In this table, 11 point defects in crystals that contain mercury appear with their distance to the site's neighbours, maximum gap near the Fermi level and substitution energy. None of the numbers were measured. All were calculated with PBEsol in the unnamed code.

| crystal | crystal structure | defect | mean distance to neighbours (Å) | max. gap near the Fermi level (eV) | substitution energy (eV) |
|---|---|---|---|---|---|
| Zn3HgS4 | Pm | P-doped, +2% biaxial strain in the (010) plane, cell of 32 atoms | 2.3117 | 0.94 | 2.26 |
| Mg2Zn2HgSe5 | I-4m2 | P-doped, cell of 50 atoms | 2.4520 | 0.92 | 2.83 |
| MgHgS2 | Cm | Ag-doped, cell of 32 atoms | 2.4726 | 0.86 | 3.54 |
| AlAgHg2S4 | I-42m | Sb-doped, cell of 32 atoms | 2.6598 | 0.71 | 1.57 |
| Hg2SiGeP4 | I-4 | C-doped, cell of 40 atoms | 2.0741 | 0.68 | 2.49 |
| Na4HgP2 | R-3m | C-doped, cell of 28 atoms | 2.0558 | 0.57 | 4.54 |
| Cd5HgS6 | P3m1 | P-doped, cell of 36 atoms | 2.4855 | 0.50 | 2.37 |
| Mg2Zn2Hg3Te7 | Cm | Al-doped, cell of 28 atoms | 2.6746 | 0.43 | 0.65 |
| ZnHgS2 | P6_3mc | Se-doped, cell of 32 atoms | 2.4987 | 0.37 | 0.14 |
| HgTe | zinc blende | Ge-doped, cell of 32 atoms | 2.8564 | 0.23 | 0.94 |
| CdHgS2 | Pna2_1 | P-doped, cell of 32 atoms | 2.4574 | 0.23 | 1.84 |

The largest distance to the site's neighbours in the table belongs to Ge-doped HgTe, at 2.8564 Å, and the smallest to C-doped Na4HgP2, at 2.0558 Å. As a tendency, substitution energy drops as distance to the site's neighbours grows. Entries with a larger distance to the site's neighbours generally show a lower substitution energy. For Ag-doped MgHgS2 and P-doped Zn3HgS4 the tendency is reversed: distance to the site's neighbours 2.4726 Å against 2.3117 Å, substitution energy 3.54 eV against 2.26 eV, so Ag-doped MgHgS2 has the larger distance to the site's neighbours but the higher substitution energy. P-doped Cd5HgS6 and P-doped CdHgS2 form a further exception. The distance to the site's neighbours of P-doped Cd5HgS6, 2.4855 Å, is larger than the 2.4574 Å of P-doped CdHgS2, whereas the substitution energy of P-doped Cd5HgS6, 2.37 eV, is higher than the 1.84 eV of P-doped CdHgS2. C-doped Hg2SiGeP4 and C-doped Na4HgP2 have nearly the same distance to the site's neighbours (2.0741 Å and 2.0558 Å) but clearly different substitution energy: 2.49 eV against 4.54 eV.

Each defect is neutral, with its energy given for atoms exchanged with the pure elements.